Listed here are 7 crystals that contain tellurium together with their formation energy, elastic constant C33, elastic constant C13 and elastic constant C11. The calculations used PBE+D3 as implemented in SIESTA.

| crystal | structure | formation energy (eV/atom) | C33 (GPa) | C13 (GPa) | C11 (GPa) |
|---|---|---|---|---|---|
| BiSbTe2Se | R3m | -0.24 | 51.89 | 29.9 | 85.7 |
| Zn2TeSe | P3m1 | -0.40 | 97.57 | 29.9 | 78.3 |
| Na2Ag2TeSe | P4mm | -0.60 | 61.53 | 29.3 | 66.1 |
| Cd2HgTe3 | P3m1 | -0.29 | 56.45 | 26.4 | 55.7 |
| Li2Ag2TeSe | P4mm | -0.59 | 48.48 | 25.8 | 70.3 |
| Sb2TeSeS | R3m | -0.26 | 44.42 | 23.9 | 88.6 |
| K2Ag2TeSe | P4mm | -0.68 | 42.96 | 19.3 | 47.7 |

On the whole, formation energy follows elastic constant C11: where the elastic constant C11 is higher, the formation energy tends to be higher. Compare Li2Ag2TeSe with Cd2HgTe3. Li2Ag2TeSe has the higher elastic constant C11, 70.3 GPa against 55.7 GPa, and still its formation energy of -0.59 eV/atom is lower than the -0.29 eV/atom of Cd2HgTe3. At the top of the range in elastic constant C11 stands Sb2TeSeS with 88.6 GPa. At the bottom stands K2Ag2TeSe with 47.7 GPa.